Minimum direct gaps of crystals that contain phosphorus

G0W0@PBE calculations with VASP were performed for 15 crystals that contain phosphorus, and the resulting minimum direct gaps are given in the table. All calculations were carried out on structures previously relaxed with PBEsol. Unlike the other quantities, the mean atomic mass is fixed by the chemical formula and requires no calculation.

\begin{tabular}{lrr}
\hline
crystal & mean atomic mass (u) & minimum direct gap (eV) \\
\hline
Ga4SbAsP2 (Cm) & 67 & 0.8 \\
In4AsP3 (Cm) & 78 & 0.9 \\
Al4Bi2SbP (Pmm2) & 85 & 0.8 \\
CaLiP (P-62m) & 26 & 2.5 \\
GaAlP2 (Pmn2\_1) & 40 & 2.2 \\
Al4SbP3 (P-43m) & 40 & 1.2 \\
CaLiGaP2 (I-4m2) & 36 & 1.5 \\
Al4SbAsP2 (Cm) & 46 & 1.6 \\
SrLiP (P-62m) & 42 & 2.2 \\
BaLiP (P-62m) & 58 & 1.4 \\
BaCdPF (P4/nmm) & 75 & 1.9 \\
Sr3PN (Pm-3m) & 62 & 1.1 \\
AlGa3AsP3 (R3m) & 50 & 2.3 \\
LiBeP (P4/nmm) & 16 & 2.3 \\
Al2AsP (Pmn2\_1) & 40 & 2.4 \\
\hline
\end{tabular}

A steady decline in minimum direct gap is observed along the series CaLiP 2.5 eV, SrLiP 2.2 eV, BaLiP 1.4 eV, in which one element is exchanged for successively heavier members of the same group. A broad inverse correlation between minimum direct gap and mean atomic mass is observed, with a larger minimum direct gap mostly going together with a lower mean atomic mass. An exception is provided by AlGa3AsP3 and CaLiGaP2: AlGa3AsP3 has the larger minimum direct gap (2.3 eV against 1.5 eV), yet its mean atomic mass is higher (50 u against 36 u). A further exception was found for BaCdPF and Al4SbP3. The larger minimum direct gap was obtained for BaCdPF (1.9 eV against 1.2 eV), yet its mean atomic mass (75 u) is higher than that of Al4SbP3 (40 u). For the 4 crystals that contain antimony, the minimum direct gap averages 1.1 eV, against 1.9 eV for all other entries.